# Net spin moments per atom of crystals that contain tungsten

We calculated the net spin moments per atom of 11 crystals that contain tungsten with PBEsol, using Quantum ESPRESSO 7.5. The table collects the results. The column with the mean atomic mass needs no calculation. The formula fixes it.

| crystal | structure | mean atomic mass (u) | net moment per atom (μB) |
|---|---|---|---|
| HfFe2W | P4/mmm | 119 | 0.467 |
| Ta2CrWN4 | Pmm2 | 82 | 0.197 |
| Ba2WMoO6 | Fm-3m | 65 | 0.052 |
| Mn2Co4WMoP4 | Pm | 62 | 0.529 |
| NbCrWN3 | Imm2 | 62 | 0.460 |
| Sr2CoWO6 | Fm-3m | 51 | 0.300 |
| FeWO4 | P2/c | 51 | 0.667 |
| MnWO4 | P2/c | 50 | 0.833 |
| CrW2O9 | P4/mmm | 47 | 0.022 |
| Nb2VWO8 | Pm | 46 | 0.142 |
| Ti3WO8 | C2/m | 38 | 0.064 |

The net spin moment per atom ranges from 0.022 μB for CrW2O9 up to 0.833 μB for MnWO4. Knowing the net spin moment per atom of a crystal in this table tells us little about its mean atomic mass. HfFe2W (net spin moment per atom 0.467 μB) and NbCrWN3 (net spin moment per atom 0.460 μB) are nearly level in net spin moment per atom. In mean atomic mass they differ clearly, 119 u against 62 u.

Not all of these crystals are necessarily makeable, and the calculations do not show which are. Some exist only on paper.